**Table of elastic constant C12, formation energy and transverse speed of sound for crystals that contain oxygen**

The table lists 10 crystals that contain oxygen with their elastic constant C12, formation energy and transverse speed of sound. All values were calculated with SevenNet-0 in SevenNet.

| crystal | structure | C12 (GPa) | formation energy (eV/atom) | transverse speed of sound (km/s) |
|---|---|---|---|---|
| SnSiO4 | I-4 | −11 | −2.096 | 2.24 |
| SiPbO4 | F-43m | 53 | −1.593 | 1.88 |
| SnPbSO2 | P4/mmm | 85 | −0.860 | 2.61 |
| Zn3HgO4 | P3m1 | 93 | −1.115 | 1.91 |
| YAlO3 | P3m1 | 96 | −3.023 | 2.85 |
| BaCaScNbO6 | R3 | 99 | −3.087 | 3.72 |
| Sc3AlO6 | R3 | 149 | −3.408 | 4.68 |
| ZrZnO3 | R-3 | 149 | −2.496 | 2.27 |
| TiO2 | Pa-3 | 155 | −2.908 | 4.66 |
| Ta3RuO8 | R-3 | 194 | −2.240 | 2.63 |

Ta3RuO8 has the highest elastic constant C12 in the table, 194 GPa. SnSiO4 has the lowest, −11 GPa. The elastic constant C12 and the transverse speed of sound tend to rise together. A higher elastic constant C12 usually comes with a higher transverse speed of sound. YAlO3 and ZrZnO3 are a counterexample. With 149 GPa against 96 GPa, ZrZnO3 has the higher elastic constant C12. But its transverse speed of sound is lower: 2.27 km/s, against 2.85 km/s for YAlO3. Ta3RuO8 and Sc3AlO6 also break the trend. The elastic constant C12 of Ta3RuO8 is higher, at 194 GPa against 149 GPa. But the transverse speed of sound of Ta3RuO8 is lower, at 2.63 km/s against 4.68 km/s.